The numbers below are calculated, not measured: formation energy and Poisson's ratio for 9 crystals that contain carbon, obtained with SevenNet-l3i5 in SevenNet 0.13.0. Unlike the other columns, the mean atomic mass is simply worked out from the formula.

| crystal | structure | mean atomic mass (u) | formation energy (eV/atom) | Poisson's ratio |
|---|---|---|---|---|
| NbSi7C8 | R3m | 24 | -0.18 | 0.2782 |
| TiWCN | R3m | 64 | -0.67 | 0.3778 |
| Si2Ge2PbC | Imm2 | 70 | 0.30 | 0.3448 |
| Ta2Nb2CN3 | P-6m2 | 75 | -0.75 | 0.3348 |
| HfNbAlC | P-6m2 | 78 | -0.63 | 0.2966 |
| Ta3V3C2N | P3 | 82 | -0.62 | 0.3535 |
| Hf4TiC5 | R-3m | 82 | -0.96 | 0.2095 |
| ZrW3C4 | R-3m | 86 | -0.11 | 0.4061 |
| Bi2TeC | Cm | 139 | 0.76 | 0.2955 |

Poisson's ratio and formation energy don't seem to be connected in any obvious way here. In this set, ZrW3C4 has the highest Poisson's ratio, 0.4061, and Hf4TiC5 the lowest, 0.2095.

Although HfNbAlC and Bi2TeC nearly match in Poisson's ratio (0.2966, 0.2955), their formation energy values of -0.63 eV/atom and 0.76 eV/atom are clearly apart. Splitting the table helps here: 3 crystals contain nitrogen, with a mean Poisson's ratio of 0.3554, while the others average 0.3051.